Each row is one of 6 zirconium interstitials in crystals that contain oxygen. The columns give the maximum shift of a host atom and gap between filled and empty levels. These were calculated in VASP 6.6.1 with PBEsol.

\begin{tabular}{lrrrr}
\hline
crystal & crystal structure & defect & max. shift of a host atom (Å) & gap between filled and empty levels (eV) \\
\hline
ZrO2 & P4\_2/nmc & Zr interstitial, −1.2\% biaxial strain in the (001) plane, cell of 25 atoms & 0.21 & 1.27 \\
ZrHf2TiO8 & Pm & Zr interstitial, cell of 25 atoms & 0.67 & 0.20 \\
ZrHf3O8 & Pmm2 & Zr interstitial, cell of 25 atoms & 0.21 & 0.92 \\
ZrHfO4 & P-4m2 & Zr interstitial, −1\% biaxial strain in the (001) plane, cell of 25 atoms & 0.20 & 1.07 \\
Zr3HfO8 & P-42m & Zr interstitial, cell of 25 atoms & 0.19 & 1.21 \\
Zr3TiO8 & I-42m & Zr interstitial, cell of 25 atoms & 0.25 & 0.34 \\
\hline
\end{tabular}

The maximum shift of a host atom and the gap between filled and empty levels tend to move in opposite directions. A larger maximum shift of a host atom mostly goes with a smaller gap between filled and empty levels. Compare the Zr interstitial in ZrO2 and the Zr interstitial in ZrHfO4. The Zr interstitial in ZrO2 has a larger maximum shift of a host atom, 0.21 Å against 0.20 Å. Yet its gap between filled and empty levels is larger, 1.27 eV against 1.07 eV.